The table below lists the mean nearest-neighbour distance, bulk modulus, shear modulus and formation energy of 11 crystals that contain antimony, as calculated with PET-MAD-S 1.6+D3(BJ) in UPET.

| crystal | structure | mean nearest-neighbour distance (Å) | bulk modulus (GPa) | shear modulus (GPa) | formation energy (eV/atom) |
|---|---|---|---|---|---|
| Al3SbAsP | Cm | 2.4334 | 66 | 36.9 | -0.4730 |
| Al2SbP | R3m | 2.4459 | 64 | 33.8 | -0.3746 |
| Ga3InSb4 | P3m1 | 2.6625 | 48 | 27.1 | -0.1857 |
| Bi4Sb4TeSe6S5 | Pm | 2.7739 | 36 | 19.0 | -0.3500 |
| BiSbTeS2 | P2/m | 2.7806 | 37 | 18.3 | -0.2821 |
| Bi2Sb2Se3S3 | Cm | 2.7886 | 38 | 22.3 | -0.3985 |
| Bi2Sb2Te2SeS3 | Pm | 2.7890 | 35 | 17.9 | -0.2836 |
| Sb4Te2Se3S | Cm | 2.7912 | 30 | 17.6 | -0.2212 |
| Sb4TeSe5 | Cm | 2.8423 | 36 | 20.9 | -0.2659 |
| SbAsTe2Se | Cm | 2.8484 | 32 | 18.4 | -0.1154 |
| BiSbTe2Se | Cm | 2.9225 | 30 | 16.7 | -0.2523 |

A higher bulk modulus was usually found in the crystals whose shear modulus was higher. One exception was Bi4Sb4TeSe6S5, whose shear modulus of 19.0 GPa was higher than the 18.3 GPa of BiSbTeS2, while its bulk modulus, 36 GPa, was lower than that of BiSbTeS2, 37 GPa. Averaged over the 7 crystals that contain tellurium, the bulk modulus was 34 GPa, and over the remaining ones 54 GPa.